**Crystals with the half-Heusler structure: calculated band gaps**

The table gives the band gaps calculated for 8 crystals with the half-Heusler structure. The calculations were performed with VASP 6.6.1 at the G0W0@PBE level. The structures used here were obtained from a preceding relaxation with PBEsol. The mean atomic mass was obtained from the formula and not from the calculations.

| crystal | mean atomic mass (u) | band gap (eV) |
|---|---|---|
| NbRuSb | 105 | 0.6 |
| TiNiSn | 75 | 0.7 |
| ZrPdSn | 105 | 0.7 |
| LiMgAs | 35 | 2.0 |
| ScPtSb | 121 | 0.8 |
| PbICl | 123 | 3.2 |
| YNiSb | 90 | 0.9 |
| HfNiGe | 103 | 1.2 |

- Of all entries, PbICl shows the largest band gap (3.2 eV) and NbRuSb the smallest (0.6 eV).
- Within this set, the mean atomic mass and the band gap appear to be unrelated.
- The mean band gap amounts to 0.8 eV for the 3 crystals that contain antimony and to 1.6 eV for the others.
- Nearly the same mean atomic mass is calculated for ScPtSb (121 u) and PbICl (123 u), while the values of the band gap, 0.8 eV and 3.2 eV, are clearly different.